Maximum shift of a host atom, defect formation energy and gap between filled and empty levels across point defects in crystals that contain tin

Here are 13 point defects in crystals that contain tin. We calculated their maximum shift of a host atom, defect formation energy and gap between filled and empty levels with r2SCAN+D3(BJ)-ATM, using the unnamed code.

| crystal | crystal structure | defect | max. shift of a host atom (Å) | defect formation energy (eV) | gap between filled and empty levels (eV) |
|---|---|---|---|---|---|
| Cd2SnO4 | Pbam | Cd interstitial, cell of 29 atoms | 0.3 | 4.510 | 0.00 |
| ZrSnSe2S2 | P3m1 | Sn-on-Se antisite (next to 3 Sn), cell of 24 atoms | 0.1 | 1.998 | 0.00 |
| Ba2TiSnO6 | Fm-3m | Sn-on-Ti antisite, cell of 40 atoms | 0.1 | 4.822 | 3.21 |
| GeSn3O8 | C2/m | O vacancy (site 1 of 3), cell of 35 atoms | 0.4 | 4.679 | 1.64 |
| Al2Ga2SnO8 | C2/m | O vacancy (site 3 of 4), cell of 38 atoms | 0.2 | 6.393 | 2.44 |
| SiGeSn2O8 | P2 | Sn-on-Ge antisite, cell of 48 atoms | 0.2 | 0.525 | 3.08 |
| PtSnSe2S2 | P3m1 | Sn-on-Se antisite (next to 3 Pt), cell of 24 atoms | 0.2 | 1.212 | 0.00 |
| Cu4SnP10 | R3m | Cu vacancy (3-fold site), cell of 29 atoms | 0.1 | 1.565 | 0.00 |
| GeSnO4 | Cmmm | Ge vacancy, cell of 23 atoms | 0.2 | 12.508 | 0.00 |
| Si2Ge3SnN8 | Pm | N interstitial, cell of 29 atoms | 0.5 | 4.369 | 1.39 |
| ZnSn3O4 | P-1 | Zn-on-Sn antisite (site 2 of 3), cell of 32 atoms | 0.1 | 0.490 | 1.29 |
| Ge3Sn | Pmn2_1 | Sn interstitial, cell of 33 atoms | 1.7 | 2.852 | 0.00 |
| SnSiO4 | C222_1 | Si vacancy, cell of 23 atoms | 1.0 | 14.248 | 1.21 |

In this set of crystals, the defect formation energy and the gap between filled and empty levels don't show a clear connection. Split the table. The 8 crystals that contain oxygen have a mean gap between filled and empty levels of 1.61 eV. The others have 0.28 eV. All defects here carry no charge. The energies assume atoms are exchanged with the pure elements.